**Calculated electron affinity, band gap and ionisation energy of sheets that contain selenium**

The table below lists 10 sheets that contain selenium with their electron affinity, band gap and ionisation energy. All values were calculated with LAK in VASP 6.6.1. Before running these calculations, we relaxed all structures with PBE+D3(BJ).

```json
[
  {"crystal": "MoSe2", "form": "2 layers", "electron affinity (eV)": 3.925, "band gap (eV)": 1.30, "ionisation energy (eV)": 5.2},
  {"crystal": "SnSe2", "form": "4 layers", "electron affinity (eV)": 5.086, "band gap (eV)": 1.15, "ionisation energy (eV)": 6.2},
  {"crystal": "In2SeS", "form": "single layer", "electron affinity (eV)": 3.588, "band gap (eV)": 2.26, "ionisation energy (eV)": 5.9},
  {"crystal": "GeSn2Se6", "form": "single layer", "electron affinity (eV)": 5.210, "band gap (eV)": 0.97, "ionisation energy (eV)": 6.2},
  {"crystal": "HfSeS", "form": "2 layers", "electron affinity (eV)": 4.917, "band gap (eV)": 1.19, "ionisation energy (eV)": 6.1},
  {"crystal": "Bi2TeSe2", "form": "turned 180°, Se over Bi", "electron affinity (eV)": 4.451, "band gap (eV)": 1.29, "ionisation energy (eV)": 5.7},
  {"crystal": "GaSe", "form": "4 layers", "electron affinity (eV)": 3.728, "band gap (eV)": 1.79, "ionisation energy (eV)": 5.5},
  {"crystal": "HfSe2", "form": "2 layers", "electron affinity (eV)": 4.890, "band gap (eV)": 0.96, "ionisation energy (eV)": 5.8},
  {"crystal": "Mo2SeS3", "form": "2 layers", "electron affinity (eV)": 4.451, "band gap (eV)": 1.42, "ionisation energy (eV)": 5.9},
  {"crystal": "WSe2", "form": "2 layers", "electron affinity (eV)": 3.584, "band gap (eV)": 1.49, "ionisation energy (eV)": 5.1}
]
```

If you compare pairs of crystals, the one with the larger electron affinity mostly has the smaller band gap. Not every pair follows this. For SnSe2 the electron affinity is 5.086 eV and the band gap is 1.15 eV. For HfSe2 they are 4.890 eV and 0.96 eV. So the larger electron affinity here comes with the larger band gap.

Crystals that contain sulfur (3 of them) have a mean band gap of 1.62 eV, whereas the other crystals average 1.28 eV. Compare In2SeS and WSe2. Their electron affinity is close (3.588 eV versus 3.584 eV), while their band gap is not (2.26 eV versus 1.49 eV). In2SeS comes out on top in band gap, at 2.26 eV, while HfSe2 sits at the bottom with 0.96 eV.